I ran r2SCAN calculations in VASP for 8 crystals of space group Cm, and the table below gives the degree of spin polarisation near the Fermi level and net spin moment per atom that came out of them. The column with the mean atomic mass needs no calculation, as it is fixed by the formula.

| crystal | degree of spin polarisation (%) | net moment per atom (μB) | mean atomic mass (u) |
|---|---|---|---|
| Ni2Pt3Ir5 | 9.80 | 0.18 | 166 |
| Ti3CrCN3 | 31.10 | 0.21 | 31 |
| Al4Co2Ni | 23.86 | 0.21 | 41 |
| Al4Co2Pt | 20.96 | 0.25 | 60 |
| Ti2FeRuO6 | 62.45 | 0.40 | 35 |
| FeRuSb2O6 | 99.79 | 0.60 | 50 |
| FeRuBi2O6 | 99.81 | 0.60 | 67 |
| Co2Ni | 69.70 | 1.44 | 59 |

The highest degree of spin polarisation near the Fermi level belongs to FeRuBi2O6 and the lowest degree of spin polarisation near the Fermi level belongs to Ni2Pt3Ir5, with values of 99.81 % and 9.80 %. The degree of spin polarisation near the Fermi level and the net spin moment per atom broadly go together here, so that a higher degree of spin polarisation near the Fermi level usually comes with a larger net spin moment per atom.

An example that does not follow the pattern is Ti3CrCN3, whose degree of spin polarisation near the Fermi level of 31.10 % exceeds the 20.96 % of Al4Co2Pt, while the net spin moment per atom of Ti3CrCN3 (0.21 μB) is smaller than that of Al4Co2Pt (0.25 μB). The 3 crystals that contain iron have a mean degree of spin polarisation near the Fermi level of 87.35 %, while the others average 31.08 %.